### A table of calculated minimum direct gap, electron affinity and ionisation energy for sheets that contain selenium

For 14 sheets that contain selenium, the minimum direct gap, electron affinity and ionisation energy were computed at the rev-vdW-DF2 level with VASP. The values are given in the table. The geometries were taken from an earlier relaxation with PBE+D3(BJ).

| crystal | form | minimum direct gap (eV) | electron affinity (eV) | ionisation energy (eV) |
|---|---|---|---|---|
| GeSnSe4 | single layer | 0.35 | 5.715 | 5.91 |
| Bi2Te2Se | 3 layers | 0.36 | 4.847 | 5.21 |
| ZrHf2Se6 | 2 layers | 0.46 | 5.311 | 5.64 |
| InSe | 2 layers | 1.03 | 4.862 | 5.81 |
| GaSe | 4 layers | 1.06 | 4.378 | 5.42 |
| Zr2HfSe6 | 2 layers | 1.11 | 5.371 | 5.65 |
| WMoSe4 | 3 layers | 1.21 | 4.182 | 5.14 |
| HfSe2 | 4 layers | 1.34 | 5.297 | 5.62 |
| MoSe2 | single layer | 1.56 | 3.968 | 5.53 |
| MoSeS | 4 layers | 1.61 | 4.872 | 5.53 |
| GeAsSe | 2 layers | 1.67 | 4.151 | 5.75 |
| Mo2SeS3 | single layer | 1.70 | 4.223 | 5.93 |
| WMoSe2S2 | single layer | 1.74 | 3.945 | 5.67 |
| W2SeS3 | single layer | 1.82 | 3.906 | 5.72 |

A larger electron affinity was, as a rule, accompanied by a smaller minimum direct gap. One deviation concerned Zr2HfSe6 and Bi2Te2Se. Although Zr2HfSe6 had the larger electron affinity, with 5.371 eV against 4.847 eV, its minimum direct gap (1.11 eV) was larger than that of Bi2Te2Se (0.36 eV).

HfSe2 and GaSe also departed from the trend. Although the electron affinity of HfSe2 (5.297 eV) was larger than that of GaSe (4.378 eV), the minimum direct gap of HfSe2 was larger, at 1.34 eV compared with 1.06 eV. The 3 crystals that contain hafnium had a mean electron affinity of 5.326 eV, compared with 4.459 eV for the others. Despite a similar electron affinity, 4.847 eV for Bi2Te2Se and 4.862 eV for InSe, their minimum direct gap differed markedly, at 0.36 eV and 1.03 eV. The calculations placed GeSnSe4 at the top of the range in electron affinity, with 5.715 eV, and W2SeS3 at the bottom, with 3.906 eV.